Calculations with rev-vdW-DF2 in VASP 6.6.1 gave the interlayer binding energy and band gap of 10 sheets that contain bismuth, which are collected in the table below.

```
crystal,form,binding energy of the two layers (J/m²),band gap (eV)
Ge2BiSbSe5,"parallel, Se over Se",0.19,0.56
GeBi2Te4,"parallel, Te over Bi",0.30,0.73
SnBiSbS4,"turned 180°, S over a deeper S",0.30,0.61
BiSbSe3,"parallel, Se over a deeper Se",0.34,0.36
PbBi2Te4,"turned 180°, Te over a deeper Te",0.31,0.66
GeBi2Te3Se,"parallel, Te over Se",0.34,0.00
GeBiSbS4,"parallel, S over S",0.20,0.00
GeBiSbTe4,"parallel, Te over Ge",0.31,0.00
GeBiSbSe4,"turned 180°, Se over Se",0.19,0.00
Bi2Te2Se,"turned 180°, Te over Se",0.17,0.51
```

Across these crystals, the interlayer binding energy varied without any evident pattern with respect to the band gap. Splitting the table gave a mean band gap of 0.21 eV for the 6 crystals that contain germanium and of 0.54 eV for the others.